For 10 films with (110) faces we collect here the work function and maximum atomic spin moment, obtained from calculations with PBEsol in VASP.

\begin{tabular}{lrrrr}
\hline
crystal & crystal structure & film & work function (eV) & max. spin moment of an atom (μB) \\
\hline
FeB(110) & I4\_1/amd & 4.1 Å & 5.3 & 1.574 \\
AlFe3(110) & Fm-3m & 8.0 Å & 4.8 & 2.399 \\
Mn2FeCoPd2Si2(110) & – & 8 Å, Co at the surface & 4.8 & 3.770 \\
FeNi(110) & P4/mmm & 8.8 Å & 4.7 & 2.902 \\
NiCu2(110) & – & 8 Å, Ni at the surface & 4.6 & 0.321 \\
TiCu2Au(110) & P4/mmm & 8.9 Å & 4.5 & 0.261 \\
LiMnPd2(110) & Heusler & 6.4 Å & 4.3 & 3.990 \\
Ti3Mn3Rh3Ge2Pb(110) & – & 13 Å, Pb at the surface & 4.1 & 2.572 \\
Ti2Co(110) & I4/mmm & 10.4 Å & 4.0 & 0.053 \\
Zr2Fe3Rh5(110) & – & 10 Å, Zr at the surface & 4.0 & 3.072 \\
\hline
\end{tabular}

No clear connection between the maximum atomic spin moment and the work function emerges from these data. In this set, no crystal exceeds LiMnPd2(110) in maximum atomic spin moment (3.990 μB), and none falls below Ti2Co(110) (0.053 μB).